Listed: elastic constant C11, density, minimum optical phonon frequency and elastic constant C13 of 17 crystals that contain gallium. All values were calculated with PET-OMAD-S in UPET 0.3.1.

| crystal | structure | C11 (GPa) | density (g/cm³) | min. optical phonon at Γ (cm⁻¹) | C13 (GPa) |
|---|---|---|---|---|---|
| Ga4In3As5N2 | R3m | 97.6 | 5.7 | 17 | 42.6 |
| Ga4SbAs2P | I-42m | 99.1 | 5.2 | 74 | 46.2 |
| NaLi2Ga2 | I4/mmm | 60.9 | 2.8 | 49 | 13.9 |
| Li2GaPb | P4/mmm | 62.9 | 6.5 | -39 | 26.7 |
| YAl3Ga2N6 | P3m1 | 285.7 | 4.6 | 22 | 97.9 |
| ScAlGaN3 | I4mm | 426.9 | 5.2 | 145 | 158.2 |
| LiGaSe2 | I-42d | 52.1 | 4.2 | 68 | 33.1 |
| CaZn2Ga2 | P4/nmm | 91.3 | 5.6 | 64 | 50.2 |
| GaCuBTe4 | I-4 | 70.1 | 6.2 | 61 | 31.5 |
| Ga2In2Sb3P | R3m | 74.0 | 5.5 | 28 | 30.2 |
| Ga2InBiP2 | P3m1 | 91.6 | 5.7 | 34 | 34.5 |
| SrGa2P2 | P6_3/mmc | 120.3 | 4.4 | 50 | 26.6 |
| AlGa3P4 | P-4m2 | 147.1 | 3.7 | 82 | 59.5 |
| GaAlN2 | P3m1 | 347.2 | 4.7 | 174 | 94.9 |
| AlGa4N5 | R3m | 348.2 | 5.6 | 86 | 86.8 |
| Al2GaIn2As5 | R3m | 105.6 | 4.8 | 34 | 33.1 |
| Y2ScGaN4 | R-3m | 312.3 | 5.9 | 75 | 94.8 |

The elastic constant C13 ranges from 13.9 GPa for NaLi2Ga2 to 158.2 GPa for ScAlGaN3. Crystals with a higher elastic constant C13 mostly have a higher elastic constant C11 as well. CaZn2Ga2 and SrGa2P2 run against this. CaZn2Ga2 has the higher elastic constant C13 (50.2 GPa against 26.6 GPa), but its elastic constant C11, 91.3 GPa, is lower than the 120.3 GPa of SrGa2P2.

Imaginary phonon frequencies are recorded in the table with a negative sign. Any such entry shows that the structure is not stable in this form. It is not shown by these calculations that all of the crystals can be made. Some exist only on paper.